# Minimum optical phonon frequency, density, shear modulus and longitudinal speed of sound calculated for crystals that contain zinc

For 8 crystals that contain zinc, the minimum optical phonon frequency, density, shear modulus and longitudinal speed of sound were obtained from PET-MAD-S 1.6 calculations in UPET 0.3.1 and are collected in the following table.

| crystal | min. optical phonon at Γ (cm⁻¹) | density (g/cm³) | shear modulus (GPa) | longitudinal speed of sound (km/s) |
|---|---|---|---|---|
| ZnS2 (Pa-3) | 78.70 | 4.103 | 39 | 5.70 |
| Zn2PdRu (Pmm2) | 72.05 | 10.115 | 58 | 4.86 |
| Zn4TeSe2S (Pmm2) | 60.37 | 5.174 | 29 | 4.36 |
| ZnCd3SeS3 (Pm) | 41.32 | 4.868 | 18 | 4.17 |
| ZnSnSe2 (R-3m) | -62.32 | 6.264 | 23 | 3.87 |
| Zn5Te4Se (Cm) | 53.38 | 5.577 | 25 | 3.85 |
| ZnCdTe2 (P3m1) | 32.43 | 5.659 | 14 | 3.26 |
| ZnHg2Te2Se (Imm2) | 19.76 | 7.157 | 17 | 3.06 |

A higher longitudinal speed of sound is generally accompanied by a higher shear modulus, although the trend is not strict. Contrary to this tendency, ZnCd3SeS3 has a higher longitudinal speed of sound than Zn5Te4Se (4.17 km/s against 3.85 km/s), while its shear modulus is lower (18 GPa against 25 GPa). When the crystals are grouped, the 4 that contain tellurium show a mean longitudinal speed of sound of 3.63 km/s, while the remainder show 4.65 km/s.

As is conventional, imaginary phonon frequencies are reported as negative numbers in the table. A structure for which such a frequency is found is not stable in this form.